# Table of basal-plane product of resistivity and mean free path, basal-plane Drude plasma energy and Poisson's ratio for crystals that contain tantalum

Listed here are 8 crystals that contain tantalum with their basal-plane product of resistivity and mean free path, basal-plane Drude plasma energy and Poisson's ratio. These are calculated values, obtained with PBEsol in GPAW, not measurements.

```
crystal           basal-plane product of resistivity and mean free path (×10⁻¹⁶ Ω m²)  basal-plane Drude plasma energy (eV)  Poisson's ratio
TaNb (CsCl type)                                                                  4.0                                   9.2           0.3701
TaNbMo (P3m1)                                                                     5.8                                   7.5           0.3641
TaPt (P4/mmm)                                                                     8.0                                   6.7           0.2941
Ta2IrW (P4/mmm)                                                                   9.9                                   5.2           0.3500
TiTaAl2 (P4/mmm)                                                                  9.7                                   5.1           0.2869
TaRuGe (P-6m2)                                                                   13.8                                   5.1           0.3259
TaWSi2Ge2 (P4mm)                                                                 16.3                                   4.5           0.1820
TaWSiC (P3m1)                                                                    12.0                                   4.0           0.3031
```

The Poisson's ratio ranges from 0.1820 for TaWSi2Ge2 to 0.3701 for TaNb. The Poisson's ratio and the basal-plane Drude plasma energy tend to go together here. Where the Poisson's ratio is higher, the basal-plane Drude plasma energy is mostly higher as well. TaRuGe and TaPt show an exception. The Poisson's ratio is higher for TaRuGe (0.3259, against 0.2941 for TaPt), yet the basal-plane Drude plasma energy of TaRuGe is lower: 5.1 eV against 6.7 eV.